Calculated values of the change in volume per atom and distance to the site's neighbours are reported for 10 point defects in crystals that contain gallium. UPET was used throughout, with PET-OMat-S as the method.

```
crystal     crystal structure                      defect  change in volume (%)  mean distance to neighbours (Å)
Al4GaInN6                  Cm                     16.7% S                11.652                           2.3664
AlGaPN                   P3m1  Sn-doped, cell of 32 atoms                 2.379                           2.2012
GaF3                     R-3c   V-doped, cell of 32 atoms                 1.581                           1.9727
Al3GaP4                Pmn2_1                    8.33% Sn                 1.246                           2.5315
Ga2SbAs                   R3m  Te-doped, cell of 32 atoms                 0.782                           2.7544
Ga3SbAs2                 Imm2                       25% S                 0.759                           2.5274
La2AlGaO6                 R-3  Sr-doped, cell of 30 atoms                 0.182                           2.5259
Ga2Se3                     Cc                    8.33% Ge                 0.150                           2.4728
GaIn2Sb2As               Imm2                      10% Cd                -0.413                           2.7816
ScZrGa2Ge2               Amm2  Ti-doped, cell of 36 atoms                -0.888                           2.9551
```

The distance to the site's neighbours ranges from 1.9727 Å for V-doped GaF3 to 2.9551 Å for Ti-doped ScZrGa2Ge2. A tendency for the change in volume per atom to be smaller in crystals whose distance to the site's neighbours is larger can be seen in the table.

This tendency does not hold for Al3GaP4 with 8.33% Sn and Ga2Se3 with 8.33% Ge. Although Al3GaP4 with 8.33% Sn has the larger distance to the site's neighbours of the two (2.5315 Å against 2.4728 Å), its change in volume per atom, 1.246 %, is larger than that of Ga2Se3 with 8.33% Ge, 0.150 %. Averaged over the 3 crystals that contain antimony, the distance to the site's neighbours is 2.6878 Å. For the rest of the table, the average is 2.4322 Å.